### Calculated formation energy, shear modulus, bulk modulus and mean nearest-neighbour distance of crystals that contain niobium

Here we collect 19 crystals that contain niobium and their formation energy, shear modulus, bulk modulus and mean nearest-neighbour distance. Every value was calculated with MACE-MPA-0, using MACE.

| crystal | structure | formation energy (eV/atom) | shear modulus (GPa) | bulk modulus (GPa) | mean nearest-neighbour distance (Å) |
|---|---|---|---|---|---|
| TiNbO4 | Pnc2 | −2.88 | 50 | 180.10 | 1.9562 |
| La2TaNbO8 | P2 | −3.35 | 55 | 131.40 | 2.0164 |
| KLaNb2O6 | P4/mmm | −2.82 | 65 | 176.07 | 2.1913 |
| Ta3NbRu4 | Pmmm | −0.30 | 67 | 210.61 | 2.7323 |
| HfTiNb2O8 | Cmm2 | −2.99 | 74 | 195.43 | 2.0348 |
| NbW | CsCl type | −0.04 | 84 | 271.15 | 2.8085 |
| Ta2NbW3 | Cmm2 | −0.02 | 85 | 265.50 | 2.7713 |
| Hf2Nb3VN6 | P3m1 | −1.25 | 91 | 263.91 | 2.1833 |
| Nb3Co5Ni3 | Cm | −0.14 | 98 | 221.28 | 2.5470 |
| Na2TaNbO6 | Fm-3m | −2.68 | 99 | 182.55 | 2.1591 |
| Zr3NbWMoN6 | Cm | −0.95 | 105 | 275.02 | 2.2246 |
| TaNbP2 | Cm | −0.93 | 112 | 192.70 | 2.5080 |
| TiTaNb2Re4 | P2_1/m | −0.21 | 114 | 301.23 | 2.6947 |
| Ta4NbMoC2N4 | P3m1 | −0.70 | 115 | 338.57 | 2.2149 |
| TaNbP2 | Pc | −0.92 | 122 | 214.10 | 2.5063 |
| TaNb2MoP4 | P-6m2 | −0.88 | 125 | 208.52 | 2.4877 |
| Ta3Nb3Si4 | Amm2 | −0.63 | 127 | 232.74 | 2.5212 |
| Ti3NbCN3 | Cm | −1.42 | 164 | 264.66 | 2.1081 |
| Ti2NbCN2 | P-3m1 | −1.28 | 173 | 293.40 | 2.1542 |

There is a rough trend that the formation energy is higher where the mean nearest-neighbour distance is larger. KLaNb2O6 and Ti2NbCN2 do not follow this. The mean nearest-neighbour distance of KLaNb2O6 is larger (2.1913 Å versus 2.1542 Å), but its formation energy of −2.82 eV/atom is lower than the −1.28 eV/atom of Ti2NbCN2. Likewise, TaNbP2 (Cm) has the larger mean nearest-neighbour distance when set against Ta4NbMoC2N4 (2.5080 Å and 2.2149 Å), yet its formation energy is lower, with −0.93 eV/atom for TaNbP2 (Cm) and −0.70 eV/atom for Ta4NbMoC2N4.